Calculated electron affinity, ionisation energy and minimum direct gap for single layers

Calculated electron affinity, ionisation energy and minimum direct gap are given for 10 single layers. The calculations were done with r2SCAN in GPAW. Before these calculations, the structures had been relaxed with r2SCAN+rVV10.

\begin{tabular}{lrrr}
\hline
crystal & electron affinity (eV) & ionisation energy (eV) & minimum direct gap (eV) \\
\hline
CdI2 & 3.7 & 6.63 & 3.132 \\
BN & 0.8 & 6.05 & 5.395 \\
SnPS3 & 4.0 & 5.94 & 2.165 \\
WS2 & 4.0 & 5.94 & 1.967 \\
HfSnO3 & 1.9 & 5.83 & 4.261 \\
PtTeSe & 4.9 & 5.57 & 1.017 \\
Ag2WSe4 & 4.0 & 5.29 & 1.488 \\
SiC & 2.3 & 5.17 & 2.963 \\
MoTe2 & 3.9 & 5.04 & 1.160 \\
Ge4TeSe3 & 3.3 & 4.62 & 1.333 \\
\hline
\end{tabular}

The minimum direct gap and the electron affinity tend to move in opposite directions. A larger minimum direct gap is mostly found with a smaller electron affinity. One exception is SnPS3 compared with Ge4TeSe3: SnPS3 has the larger minimum direct gap of the two (2.165 eV against 1.333 eV), yet its electron affinity is larger (4.0 eV against 3.3 eV). WS2 and MoTe2 form a further exception. Minimum direct gap: 1.967 eV for WS2, 1.160 eV for MoTe2. So the larger minimum direct gap belongs to WS2. Electron affinity: 4.0 eV for WS2, 3.9 eV for MoTe2. Against the tendency, the electron affinity of WS2 is larger. Of these crystals, 3 contain selenium. Their mean electron affinity is 4.1 eV. For the others, it is 2.9 eV. The electron affinity ranges from 0.8 eV for BN to 4.9 eV for PtTeSe.